This entry holds the shear modulus and minimum optical phonon frequency of 13 crystals of space group R3m, as calculated with LDA in SIESTA 5.4.2.

```
crystal     shear modulus (GPa)  min. optical phonon at Γ (cm⁻¹)
ZnSiN2                     96.6                           163.96
Zn2AsBr                    14.5                            32.15
Zn2PBr                     17.1                            40.08
BiSbSe3                    29.9                            52.73
GeSb2Te2S2                 28.7                            41.16
InBPN                      78.9                           142.59
Zn2SbBr                    10.6                            28.86
MgPbSeS                    35.5                            81.19
AlInO3                     92.9                           186.36
Na2Li2SeS                  16.1                            87.15
GaInBiAs                   23.9                            35.68
Zn2BiBr                     7.3                            22.94
ReSeS                      34.0                           151.61
```

On the whole, the minimum optical phonon frequency rises with the shear modulus: where the shear modulus is higher, the minimum optical phonon frequency is mostly higher too. For GeSb2Te2S2 and Na2Li2SeS the order is different: GeSb2Te2S2 has the higher shear modulus (28.7 GPa versus 16.1 GPa), while its minimum optical phonon frequency (41.16 cm⁻¹) is lower than that of Na2Li2SeS (87.15 cm⁻¹).

The series Zn2PBr 17.1 GPa, Zn2AsBr 14.5 GPa, Zn2SbBr 10.6 GPa, Zn2BiBr 7.3 GPa shows the shear modulus decreasing with each step down the group. The 3 crystals that contain indium have a mean shear modulus of 65.2 GPa, the others one of 29.0 GPa. The shear modulus is highest for ZnSiN2, with 96.6 GPa, and lowest for Zn2BiBr, with 7.3 GPa.